# Computed Drude plasma energy, volume per atom and product of resistivity and mean free path, crystals of space group Pmm2 that contain carbon

For 10 crystals of space group Pmm2 that contain carbon, the table shows Drude plasma energy, volume per atom and product of resistivity and mean free path. These are results of r2SCAN calculations run in the unnamed plane-wave code.

| crystal | Drude plasma energy (eV) | volume per atom (Å³) | resistivity × mean free path (×10⁻¹⁶ Ω m²) |
|---|---|---|---|
| TaWCN | 1.760 | 10.61 | 75.89 |
| VWSiC | 3.443 | 12.46 | 15.46 |
| WMoC2 | 3.632 | 10.38 | 21.24 |
| TiWSiC | 3.772 | 13.23 | 11.97 |
| WMoSiC | 4.181 | 12.88 | 13.36 |
| NbVCN | 4.199 | 10.05 | 9.28 |
| TaWSiC | 4.231 | 13.56 | 15.15 |
| NbWSiC | 4.385 | 13.61 | 14.11 |
| NbWC2 | 4.984 | 10.97 | 8.88 |
| TaWC2 | 5.061 | 10.93 | 8.54 |

The volume per atom ranges from 10.05 Å³ for NbVCN to 13.61 Å³ for NbWSiC. There is no clear relation between the Drude plasma energy and the volume per atom in this table. WMoSiC and NbVCN have nearly the same Drude plasma energy (4.181 eV and 4.199 eV) but clearly different volume per atom: 12.88 Å³ against 10.05 Å³.